Change in volume per atom and substitution energy for a set of point defects in crystals that contain aluminium

The table below lists change in volume per atom and substitution energy for 16 point defects in crystals that contain aluminium. All values were calculated at the MACE-MPA-0 level with MACE.

| crystal | crystal structure | defect | change in volume (%) | substitution energy (eV) |
|---|---|---|---|---|
| AlCuRu | half-Heusler | Zn-doped, cell of 24 atoms | 0.1 | 0.782 |
| GaAlAs2 | R3m | Be-doped, cell of 32 atoms | −0.9 | 0.831 |
| ScAl2InO6 | R3 | Sn-doped, cell of 40 atoms | 3.0 | 4.559 |
| Li8AlGa3Rh4 | P-43m | Hg-doped, cell of 32 atoms | 2.2 | 1.049 |
| Al5Cu | P-3m1 | Mn-doped, cell of 24 atoms | −0.1 | −0.036 |
| LiAl2Pd | Heusler | Mn-doped, cell of 32 atoms | −0.4 | 0.290 |
| Al2InP3 | Cmc2_1 | Sn-doped, cell of 36 atoms | −0.2 | 0.515 |
| GaAl3As4 | Cm | Mg-doped, cell of 32 atoms | 1.8 | 0.148 |
| TiAlRu2 | Heusler | Ag-doped, cell of 32 atoms | 0.5 | 1.025 |
| Al2AsP | R3m | Mg-doped, cell of 28 atoms | 2.0 | 0.473 |
| Al3CoNi2 | P-3m1 | Ga-doped, cell of 36 atoms | 1.6 | 1.607 |
| Al6CuPt | P4/mmm | In-doped, cell of 32 atoms | 1.8 | 0.666 |
| AlAg | Pm | Ga-doped, cell of 32 atoms | 0.3 | 0.079 |
| CaAl2 | cubic Laves | Ga-doped, cell of 24 atoms | −0.3 | −0.227 |
| Al4SbP3 | R3m | Fe-doped, cell of 32 atoms | −0.4 | 1.887 |
| AlGaPN | Pmm2 | Se-doped, cell of 32 atoms | 0.9 | −0.214 |

Sorting the crystals by substitution energy gives no systematic ordering of the change in volume per atom. The substitution energy ranges from −0.227 eV for Ga-doped CaAl2 to 4.559 eV for Sn-doped ScAl2InO6. Only neutral defects are considered. Atoms are exchanged with the pure elements.